**A computational survey of volume per atom and density in crystals of space group P4/mmm that contain oxygen**

I calculated the volume per atom and density of 10 crystals of space group P4/mmm that contain oxygen with PBE in SIESTA 5.4.2 and list the results in the table below. The column of mean atomic masses reflects only the composition given by each formula, not the calculations.

```
crystal	mean atomic mass (u)	volume per atom (Å³)	density (g/cm³)
SrCaO2	39.9	16.0	4.14
KYZr2O6	40.6	14.0	4.82
Sr2ZrNbO6	45.5	13.9	5.42
LaYGa2O6	46.3	11.8	6.53
Re2MoO9	51.0	13.7	6.19
NaZr2BiO6	51.0	14.2	5.98
HfNbGe2O6	51.3	13.4	6.34
Ba2FeSnO6	54.5	13.8	6.56
Ba2ZrSnO6	58.1	15.1	6.40
Ba2NbSnO6	58.2	15.1	6.41
```

Crystals with a higher density tend to have a higher mean atomic mass as well. Compare LaYGa2O6 and HfNbGe2O6. The density of LaYGa2O6 is higher (6.53 g/cm³ against 6.34 g/cm³), but its mean atomic mass is lower (46.3 u against 51.3 u), contrary to the tendency. The atoms of HfNbGe2O6 occupy more room than those of LaYGa2O6 (13.4 Å³ against 11.8 Å³ per atom). Because density is the mean atomic mass divided by the volume per atom, this is why HfNbGe2O6 is less dense, in spite of its heavier atoms. In terms of density, Ba2FeSnO6 (6.56 g/cm³) and SrCaO2 (4.14 g/cm³) mark the two ends of the set.

Some of these crystals exist only on paper, and calculations like mine do not show whether all of them can be made.